**Calculated bulk modulus, elastic constant C33 and elastic constant C13 for crystals that contain scandium**

For 17 crystals that contain scandium, the bulk modulus, elastic constant C33 and elastic constant C13 were calculated at the MACE-MPA-0 level using MACE 0.3.16. The results are collected in the following table.

| crystal | structure | bulk modulus (GPa) | C33 (GPa) | C13 (GPa) |
|---|---|---|---|---|
| Sc2InCuO4 | P-6m2 | 132 | 359.1 | 66.7 |
| YScGaN3 | P3m1 | 171 | 339.7 | 85.0 |
| Sc5AlN6 | P-3m1 | 206 | 452.3 | 83.1 |
| ScCoBC | P4mm | 173 | 350.1 | 102.5 |
| Sc2PN | P4/mmm | 132 | 319.1 | 45.6 |
| Ca2ScAuO4 | P4/mmm | 103 | 149.6 | 16.4 |
| ScBN2 | P4/mmm | 224 | 372.1 | 137.8 |
| ScAlN2 | P3m1 | 162 | 201.1 | 123.6 |
| Sc2InN3 | I4/mmm | 176 | 309.2 | 108.4 |
| ScAlIn2O6 | P4/mmm | 136 | 241.1 | 75.5 |
| ScInAg2O4 | P-3m1 | 107 | 282.2 | 66.8 |
| Sc3CuSe2S3 | P-62m | 43 | 46.6 | 31.3 |
| ScAl2BiO6 | P4/mmm | 194 | 327.0 | 129.9 |
| YScP2 | P4/mmm | 95 | 221.0 | 33.8 |
| Sc3Sb2S | P-3m1 | 67 | 112.7 | 52.7 |
| ScGaN2 | P3m1 | 105 | 170.3 | 73.0 |
| YSc2Al2P5 | R3m | 94 | 167.9 | 58.3 |

In general, the higher the bulk modulus, the higher the elastic constant C13, although the trend is not strict. Compare Sc5AlN6 and ScAlN2: the bulk modulus is 206 GPa for Sc5AlN6 and 162 GPa for ScAlN2, so Sc5AlN6 has the higher bulk modulus. Its elastic constant C13, however, is lower: 83.1 GPa against 123.6 GPa. Likewise, Ca2ScAuO4 has a higher bulk modulus than Sc3Sb2S, 103 GPa against 67 GPa, while the elastic constant C13 of Ca2ScAuO4 is lower than that of Sc3Sb2S, 16.4 GPa against 52.7 GPa.